# The density and formation energy of crystals of four elements

Here we compare 16 crystals of four elements. For each, the table gives the density and formation energy. These were calculated with LDA, using VASP.

| crystal | structure | density (g/cm³) | formation energy (eV/atom) |
|---|---|---|---|
| Cs2Ge2Br3Cl3 | Cm | 4.3 | -1.46 |
| Al4Cd2Se5S3 | Cm | 4.7 | -0.89 |
| HfSi4Ge6Sn | C222 | 5.1 | 0.17 |
| YTi2NbO8 | I-4 | 5.3 | -3.46 |
| LaCeB8C4 | I4/mmm | 5.5 | 0.00 |
| GaB2SbAs2 | P3m1 | 5.7 | 0.17 |
| Al2In3BN6 | Cm | 5.8 | -0.61 |
| Tm4MgHgS8 | F-43m | 5.9 | -1.61 |
| Sr2LaHfO6 | Fm-3m | 6.3 | -3.21 |
| Ti2NbC2N | I4mm | 6.3 | -1.25 |
| TaNbAl2Se8 | C2/m | 6.3 | -0.67 |
| CoNi3Si3Ge | Pm | 6.9 | -0.57 |
| HfSeSN2 | I-4m2 | 7.0 | -0.37 |
| VW2MoSi8 | P4/mmm | 7.9 | -0.49 |
| LaLuMgO4 | I4mm | 7.9 | -3.48 |
| MgHfBi2O6 | R3 | 9.2 | -2.56 |

The formation energy and the density show no clear relation in this table.